The following table presents the density of states near the Fermi level and volume per atom of 15 crystals that contain silicon, as calculated with PBE using Quantum ESPRESSO.

| crystal | structure | DOS within 0.2 eV of the Fermi level (states/eV per atom) | volume per atom (Å³) |
|---|---|---|---|
| ZrSiH3 | Cmcm | 0.17 | 9.77 |
| CoPt2Si6 | I4/mmm | 0.17 | 15.06 |
| NbWSi4 | Cmmm | 0.26 | 14.19 |
| CaSi | NiAs type | 0.36 | 25.07 |
| SiGe | NiAs type | 0.37 | 18.37 |
| TiSi2 | Fddd | 0.37 | 14.18 |
| LaIr2Si2 | I4/mmm | 0.38 | 17.77 |
| NbSi3N4 | Pm-3m | 0.44 | 10.11 |
| YPd2Si2 | I4/mmm | 0.50 | 17.22 |
| ZrVSi | P4/nmm | 0.50 | 16.40 |
| TiMoSi2 | Pmn2_1 | 0.51 | 14.58 |
| ZrTaSi2 | Pmmm | 0.53 | 16.96 |
| Zr2Si | I4/mcm | 0.54 | 19.42 |
| ScNi2Si2 | I4/mmm | 0.70 | 14.00 |
| Sc2V2SiGe | P4mm | 0.89 | 16.91 |

NbWSi4 and ScNi2Si2 have nearly the same volume per atom, 14.19 Å³ and 14.00 Å³, yet their densities of states near the Fermi level differ clearly, at 0.26 states/eV per atom and 0.70 states/eV per atom. No evident connection between the volume per atom and the density of states near the Fermi level can be discerned in these data. PBE usually gives volumes slightly larger than measured, and hence densities slightly too low.